We calculate density of states near the Fermi level and mean nearest-neighbour distance for 11 crystals that contain yttrium with r2SCAN, using VASP 6.6.1, and list them below.

```
crystal           DOS within 0.2 eV of the Fermi level (states/eV per atom)  mean nearest-neighbour distance (Å)
YZr (WC type)                                                          1.30                                3.341
LaYSb2 (P4/mmm)                                                        0.09                                3.195
Y4Zn2CuIr (R-3m)                                                       0.49                                2.993
YAl3 (P6_3/mmc)                                                        0.28                                2.820
YS (NiAs type)                                                         0.49                                2.794
LiYGe (P6_3mc)                                                         0.15                                2.716
YS (zinc blende)                                                       0.50                                2.646
YP2 (P6/mmm)                                                           0.36                                2.611
YRu2Ge2 (I4/mmm)                                                       0.48                                2.585
YSc3N (Pm-3m)                                                          1.73                                2.519
YIrC2 (Amm2)                                                           0.22                                1.873
```

Of all entries, YZr has the largest mean nearest-neighbour distance, 3.341 Å, and YIrC2 the smallest, 1.873 Å. The mean nearest-neighbour distance and the density of states near the Fermi level show no clear relation here.